Calculated density of states near the Fermi level, distance to the site's neighbours and change in volume per atom for point defects in crystals that contain tantalum

We calculated density of states near the Fermi level, distance to the site's neighbours and change in volume per atom for 16 point defects in crystals that contain tantalum with PBE, running the unnamed code. The values follow.

```
crystal,crystal structure,defect,DOS within 0.4 eV of the Fermi level (states/eV per atom),mean distance to neighbours (Å),change in volume (%)
Ta6In5,P6_3/mmc,"Ag-doped, cell of 44 atoms",0.55,2.98,-0.26
Ti3Ta3Cu2Ru4,P-3m1,16.7% Sc,0.59,2.92,1.02
Ti2TaVSi4,Pmm2,"Zr-doped, cell of 32 atoms",0.59,2.88,2.31
TiTaAl4,Amm2,"Ge-doped, cell of 36 atoms",0.46,2.86,-0.02
TaWMo2,Cmm2,11.1% Ti,0.54,2.79,-0.27
TaNi3,Pmmn,"Hf-doped, cell of 32 atoms",0.64,2.65,0.68
Ta2AsP,Imm2,"Hf-doped, cell of 36 atoms",0.22,2.62,0.67
TaNbP2,Imm2,12.5% As,0.24,2.59,1.29
TiTaO4,I4_1md,"Pb-doped, cell of 36 atoms",0.31,2.37,4.32
TiTa3C4,Pmmm,"Hf-doped, cell of 32 atoms",0.30,2.26,0.67
TaNbC2,R-3m,"Mo-doped, cell of 28 atoms",0.34,2.25,-0.51
Ta2NbCN2,Pm,"Hf-doped, cell of 36 atoms",0.27,2.24,0.69
Ta2Nb3N5,P-6m2,"Mo-doped, cell of 40 atoms",0.09,2.22,-0.39
TaVC2,P4/mmm,"Ti-doped, cell of 32 atoms",0.48,2.14,-0.78
TaSi4C5,P3m1,"Ga-doped, cell of 70 atoms",0.20,2.05,0.50
TaZnB4,Pmmm,3.12% C,0.18,1.68,-0.09
```

The highest density of states near the Fermi level is that of Hf-doped TaNi3, at 0.64 states/eV per atom, and the lowest is that of Mo-doped Ta2Nb3N5, at 0.09 states/eV per atom. Where the density of states near the Fermi level is higher, the distance to the site's neighbours is mostly larger too. Ti-doped TaVC2 and Hf-doped Ta2AsP go against this tendency. The density of states near the Fermi level of Ti-doped TaVC2 is 0.48 states/eV per atom and that of Hf-doped Ta2AsP is 0.22 states/eV per atom, but the distance to the site's neighbours of Ti-doped TaVC2, 2.14 Å, is smaller than that of Hf-doped Ta2AsP, 2.62 Å.